Listed below are 10 crystals of space group P3m1 with their Debye temperature, maximum zone-centre phonon frequency without LO shift and lattice parameter a, as obtained from Stillinger-Weber calculations in LAMMPS.

| crystal | elastic Debye temperature (K) | max. phonon at Γ, no LO shift (cm⁻¹) | a (Å) |
|---|---|---|---|
| ZnHg3Se2S2 | 206 | 412.1 | 4.124 |
| Cd2TeSe | 216 | 241.5 | 4.424 |
| Zn5HgTeS5 | 195 | 463.0 | 3.906 |
| Zn4Hg4Te5S3 | 186 | 433.4 | 4.206 |
| Cd3Hg3Te5Se | 168 | 232.8 | 4.517 |
| Cd6Te3Se2S | 222 | 340.8 | 4.394 |
| Zn6Te3Se2S | 287 | 411.5 | 4.135 |
| Cd3SeS2 | 302 | 371.6 | 4.175 |
| Hg6Te3Se2S | 152 | 321.4 | 4.397 |
| Hg6TeSe4S | 161 | 330.6 | 4.309 |

The table shows a tendency for the lattice parameter a to be smaller in crystals whose maximum zone-centre phonon frequency without LO shift is higher. Against the trend, Zn4Hg4Te5S3, although its maximum zone-centre phonon frequency without LO shift (433.4 cm⁻¹) is higher than that of Zn6Te3Se2S (411.5 cm⁻¹), has a lattice parameter a of 4.206 Å, which is larger than the 4.135 Å of Zn6Te3Se2S.